### Results for crystals of space group C2/m: formation energy and minimum direct gap

Below are 15 crystals of space group C2/m with their formation energy and minimum direct gap. The values come from calculations with PBE, run in GPAW 26.7.0. The mean atomic mass was not calculated with the other values. It is taken from the formula.

```
crystal     mean atomic mass (u)  formation energy (eV/atom)  minimum direct gap (eV)
Pb5Te4Se                     163                      -0.428                      0.7
Pb3SeS2                      127                      -0.546                      0.4
NaAg4Br5                      85                      -0.637                      1.2
HfCdCu2O4                     60                      -1.645                      1.4
Mg6ZnSnSe8                    60                      -1.002                      1.4
Sr2ZrPbO6                     57                      -2.503                      2.1
Ca2HfTeO6                     48                      -2.499                      2.3
Sr2ZrGeO6                     44                      -2.774                      3.9
MgZn2SnO4                     42                      -1.429                      1.3
In2Si2O7                      36                      -2.182                      2.7
Y2Sc3AlN6                     35                      -1.594                      1.1
Ca2TiTeO6                     35                      -2.392                      1.2
Mg2Zn3O5                      32                      -1.845                      2.6
Sr2MgB2O6                     29                      -2.790                      4.6
YAl3O6                        27                      -3.013                      4.5
```

- At 4.6 eV, the minimum direct gap of Sr2MgB2O6 is the largest here. The minimum direct gap of Pb3SeS2, 0.4 eV, is the smallest.
- In general, the higher the formation energy, the smaller the minimum direct gap.
- HfCdCu2O4 and Ca2TiTeO6 go against this. The formation energy of HfCdCu2O4 is higher, -1.645 eV/atom against -2.392 eV/atom. Yet its minimum direct gap is larger, 1.4 eV against 1.2 eV.
- Of these crystals, 3 contain strontium. Their mean minimum direct gap is 3.5 eV, against 1.7 eV for the others.